**Computed values of density of states near the Fermi level and product of resistivity and mean free path in crystals that contain platinum**

Each row of the table is one of 17 crystals that contain platinum. The columns hold density of states near the Fermi level and product of resistivity and mean free path. These were obtained from calculations with PBEsol in the unnamed code.

| crystal | structure | DOS within 0.2 eV of the Fermi level (states/eV per atom) | resistivity × mean free path (×10⁻¹⁶ Ω m²) |
|---|---|---|---|
| AlCuPt2 | P3m1 | 0.375 | 11.87 |
| ScPt3 | Cu3Au type | 0.672 | 10.22 |
| Ag2Pt | CdI2 type | 0.348 | 9.38 |
| NbPtIrRu | P4mm | 0.731 | 9.40 |
| SrPt2 | cubic Laves | 0.682 | 11.68 |
| Al3PtRu2 | Cmmm | 0.271 | 15.36 |
| Pt3Ru | P4/mmm | 1.296 | 5.29 |
| CuPt | I4_1/amd | 0.802 | 12.24 |
| PtRh | P4/mmm | 1.732 | 3.22 |
| MgTaPt2 | P4/mmm | 0.382 | 11.79 |
| Cu2PtRh | I4/mmm | 1.518 | 5.78 |
| PtIr3 | P-6m2 | 1.351 | 4.44 |
| NbPt | NiAs type | 1.008 | 8.53 |
| AgPtW2 | Pmm2 | 0.526 | 13.16 |
| Al3AgPtRh | P4mm | 0.357 | 12.59 |
| TiAlCuPt | F-43m | 0.403 | 31.73 |
| PtRu | P4/nmm | 0.855 | 5.53 |

The density of states near the Fermi level is highest for PtRh (1.732 states/eV per atom) and lowest for Al3PtRu2 (0.271 states/eV per atom). The product of resistivity and mean free path and the density of states near the Fermi level mostly move in opposite directions. Where the product of resistivity and mean free path is larger, the density of states near the Fermi level is usually lower.

Compare CuPt with Ag2Pt. The product of resistivity and mean free path is 12.24 ×10⁻¹⁶ Ω m² for CuPt and 9.38 ×10⁻¹⁶ Ω m² for Ag2Pt, so it is larger for CuPt. The density of states near the Fermi level is 0.802 states/eV per atom for CuPt and 0.348 states/eV per atom for Ag2Pt, which is higher for CuPt. Another exception is AgPtW2 compared with AlCuPt2. AgPtW2 has the larger product of resistivity and mean free path, at 13.16 ×10⁻¹⁶ Ω m² against 11.87 ×10⁻¹⁶ Ω m². Its density of states near the Fermi level is nonetheless higher, at 0.526 states/eV per atom against 0.375 states/eV per atom. Averaged over the 4 crystals that contain aluminium, the density of states near the Fermi level is 0.352 states/eV per atom. Averaged over the others, it is 0.916 states/eV per atom.